**Calculated density of states near the Fermi level, work function, mean nearest-neighbour distance and surface energy for films with (10-10) faces that contain gallium**

Here we compare density of states near the Fermi level, work function, mean nearest-neighbour distance and surface energy for 8 films with (10-10) faces that contain gallium. The values come from calculations with PBEsol, run in the unnamed code.

| crystal | crystal structure | film | DOS within 0.2 eV of the Fermi level (states/eV per atom) | work function (eV) | mean nearest-neighbour distance (Å) | surface energy (J/m²) |
|---|---|---|---|---|---|---|
| Cr2GaC(10-10) | P6_3/mmc | 9.8 Å | 0.8 | 4.0 | 2.0924 | 2.86 |
| HfGaNi(10-10) | P-62m | 5.9 Å | 1.0 | 4.1 | 2.5137 | 2.47 |
| Ti2Ga(10-10) | P6_3/mmc | 11.6 Å | 1.5 | 3.9 | 2.5899 | 2.35 |
| YGaPt2(10-10) | P6_3/mmc | 11.3 Å | 0.5 | 3.8 | 2.6285 | 1.92 |
| MgGa3Ni4(10-10) | R-3m | 3.6 Å | 0.6 | 4.0 | 2.3625 | 1.69 |
| ThGaRh(10-10) | P-62m | 12.3 Å | 0.7 | 3.0 | 2.7116 | 1.64 |
| CaGa2(10-10) | P6_3/mmc | 15.3 Å | 0.5 | 4.6 | 2.7711 | 1.46 |
| ZnGaAu(10-10) | P-62m | 6.3 Å | 0.4 | 4.5 | 2.6029 | 0.92 |

The highest surface energy belongs to Cr2GaC(10-10) (2.86 J/m²). The lowest surface energy belongs to ZnGaAu(10-10) (0.92 J/m²). Look at density of states near the Fermi level and surface energy side by side. A higher density of states near the Fermi level usually comes with a higher surface energy. Ti2Ga(10-10) goes against this. Its density of states near the Fermi level is higher than that of Cr2GaC(10-10), 1.5 states/eV per atom against 0.8 states/eV per atom. Yet its surface energy is lower: 2.35 J/m² against 2.86 J/m². Another case goes against the trend. Compare ThGaRh(10-10) with YGaPt2(10-10). For density of states near the Fermi level, ThGaRh(10-10) leads with 0.7 states/eV per atom, while YGaPt2(10-10) has 0.5 states/eV per atom. For surface energy, the order does not follow: ThGaRh(10-10) has 1.64 J/m², YGaPt2(10-10) has 1.92 J/m², so the value for ThGaRh(10-10) is lower.